For each of 8 films that contain yttrium, we calculated the work function and density of states near the Fermi level with r2SCAN, using VASP 6.6.1. All calculations start from structures previously relaxed with PBEsol.

\begin{tabular}{lrrrr}
\hline
crystal & crystal structure & film & work function (eV) & DOS within 0.2 eV of the Fermi level (states/eV per atom) \\
\hline
YZrHCl(11-20) & R3m & 5.3 Å & 2.9 & 0.9 \\
Y5AuTe4(001) & – & 9 Å, Y at the surface & 3.1 & 0.7 \\
Y3AuPt(100) & – & 8 Å, Pt at the surface & 3.4 & 1.0 \\
YAuPb(110) & half-Heusler & 7.1 Å & 4.1 & 0.9 \\
YNi2Si2(100) & I4/mmm & 7.8 Å & 4.2 & 0.6 \\
Y2HfB6(11-20) & – & 10 Å, Hf at the surface & 4.3 & 0.5 \\
YCuAsP(100) & P4/nmm & 5.7 Å & 4.4 & 0.5 \\
YNiSi3(100) & Cmmm & 3.9 Å & 4.4 & 0.6 \\
\hline
\end{tabular}

There is a general trend for the work function to fall as the density of states near the Fermi level rises, although it does not hold for every crystal. The trend has exceptions. Y3AuPt(100) has a higher density of states near the Fermi level than YZrHCl(11-20) (1.0 states/eV per atom against 0.9 states/eV per atom), yet its work function, 3.4 eV, is larger than that of YZrHCl(11-20), 2.9 eV.